A table of change in volume per atom and distance to the site's neighbours for sulfur-doped crystals

We calculated the change in volume per atom and distance to the site's neighbours of 10 sulfur-doped crystals with PBE. The calculations used VASP 6.6.1. The table gives the results.

```
crystal   crystal structure                     defect  change in volume (%)  mean distance to neighbours (Å)
Se                     Pbam  S-doped, cell of 32 atoms                 0.648                            2.225
Al3B2P5                Imm2  S-doped, cell of 30 atoms                 1.351                            2.373
ZnO                wurtzite  S-doped, cell of 36 atoms                 2.792                            2.265
Na4AsBr              I4/mmm  S-doped, cell of 24 atoms                -1.425                            2.855
PtTeSe                 P3m1  S-doped, cell of 27 atoms                -0.482                            2.494
Ti3CN2                P-3m1  S-doped, cell of 24 atoms                 4.693                            2.348
InAlN2                 R-3m  S-doped, cell of 28 atoms                 6.507                            2.474
HfN               rock salt  S-doped, cell of 54 atoms                 1.744                            2.441
Al4InSb5                R3m  S-doped, cell of 30 atoms                -0.978                            2.610
Sn2SbCl                R-3m  S-doped, cell of 28 atoms                -2.363                            2.975
```

S-doped InAlN2 has the largest change in volume per atom, 6.507 %. S-doped Sn2SbCl has the smallest change in volume per atom, -2.363 %. Change in volume per atom and distance to the site's neighbours mostly run in opposite directions. A larger change in volume per atom usually comes with a smaller distance to the site's neighbours. S-doped InAlN2 and S-doped Se go against this trend. The change in volume per atom of S-doped InAlN2 is larger (6.507 % against 0.648 %). Yet its distance to the site's neighbours is larger: 2.474 Å against 2.225 Å.